Crystals that contain thallium: volume per atom and density of states near the Fermi level

We report here the volume per atom and density of states near the Fermi level of 20 crystals that contain thallium, as calculated at the PBEsol level in Quantum ESPRESSO 7.5.

```
crystal    structure  volume per atom (Å³)  DOS within 0.2 eV of the Fermi level (states/eV per atom)
TlCu2Se2      I4/mmm                  20.0                                                      0.449
Tl4C3           R-3m                  18.9                                                      0.185
YTlCdN2         Pmm2                  21.3                                                      0.045
AlTlBi2       P4/mmm                  27.3                                                      0.534
Hf4Tl3        P6/mmm                  21.7                                                      0.283
TlCo2Se2      I4/mmm                  18.7                                                      0.716
ScZnTl      P6_3/mmc                  19.6                                                      0.717
Hf2TlC      P6_3/mmc                  17.4                                                      0.247
GaTlTe2         R-3m                  27.9                                                      0.358
Li2TlCuS2      P-6m2                  17.9                                                      0.149
Cr3TlB4         Pmmm                   9.7                                                      0.638
HfAlTlP2       P-4m2                  24.6                                                      0.747
LiTl       CsCl type                  19.9                                                      0.332
CaTl       CsCl type                  27.7                                                      0.471
TiTlCuN2       P-4m2                  16.0                                                      0.208
Zn3TlAs2P      P-6m2                  21.1                                                      0.438
TlCuO2      P6_3/mmc                  15.3                                                      0.678
HfAlTlBi2      P-4m2                  31.0                                                      0.694
GaTlBi2       P4/mmm                  27.4                                                      0.513
TlPd3         I4/mmm                  16.1                                                      0.404
```

Values of the density of states near the Fermi level range from 0.045 states/eV per atom for YTlCdN2 to 0.747 states/eV per atom for HfAlTlP2. For the crystals in the table, the density of states near the Fermi level and the volume per atom appear to be unrelated. Crystals that contain aluminium, of which there are 3, show a mean density of states near the Fermi level of 0.658 states/eV per atom, against 0.402 states/eV per atom for the rest of the table.